Calculations with PBE in GPAW 26.7.0 were carried out for 6 crystals that contain bromine, and the resulting Poisson's ratio, transverse speed of sound, formation energy and Young's modulus are collected in the table.

| crystal | structure | Poisson's ratio | transverse speed of sound (km/s) | formation energy (eV/atom) | Young's modulus (GPa) |
|---|---|---|---|---|---|
| Na4BrF3 | Pm-3m | 0.2439 | 2.7 | −2.2526 | 47.39 |
| K5Br2Cl3 | C2/m | 0.2658 | 2.0 | −1.9361 | 21.87 |
| CsRbK2I2Br2 | I-4m2 | 0.2849 | 1.3 | −1.7127 | 13.69 |
| Li4Br3Cl | Pm-3m | 0.2463 | 2.3 | −1.6688 | 42.37 |
| Ag3I2Br | P-3m1 | 0.3779 | 1.2 | −0.3091 | 26.30 |
| Ag2BrCl | P4/mmm | 0.4072 | 1.2 | −0.2494 | 22.88 |

The lowest formation energy is obtained for Na4BrF3 (−2.2526 eV/atom) and the highest formation energy for Ag2BrCl (−0.2494 eV/atom). On the whole, formation energy increases along with Poisson's ratio: where the Poisson's ratio is higher, the formation energy is usually higher too. A counterexample is given by K5Br2Cl3 and Li4Br3Cl. Although K5Br2Cl3 has the higher Poisson's ratio (0.2658 against 0.2463), a lower formation energy is obtained for it (−1.9361 eV/atom against −1.6688 eV/atom).